Consider the following 9 crystals that contain caesium. Their band gaps were calculated using VASP at the PBEsol level, and the results are given in the table. The mean atomic mass listed here is fixed by the formula and is not part of the computed data.

| crystal | structure | band gap (eV) | mean atomic mass (u) |
|---|---|---|---|
| Cs2HgSe | P4/mmm | 0.000 | 136.35 |
| Cs2BaSnI6 | P4/m | 1.506 | 128.33 |
| CsMnSb | P4/nmm | 0.597 | 103.20 |
| Cs2Pb2Br3Cl3 | Pmm2 | 1.690 | 102.63 |
| Cs4ZnAsP | R3m | 0.794 | 100.42 |
| CsBaInP2 | P-4m2 | 0.000 | 89.40 |
| Cs2Pd2PtS4 | Fmmm | 1.275 | 89.11 |
| CsAg2BrCl2 | P2_1/m | 1.927 | 83.24 |
| CsN3 | I4/mcm | 0.000 | 43.73 |

No clear tendency links the band gaps to the mean atomic masses of these crystals.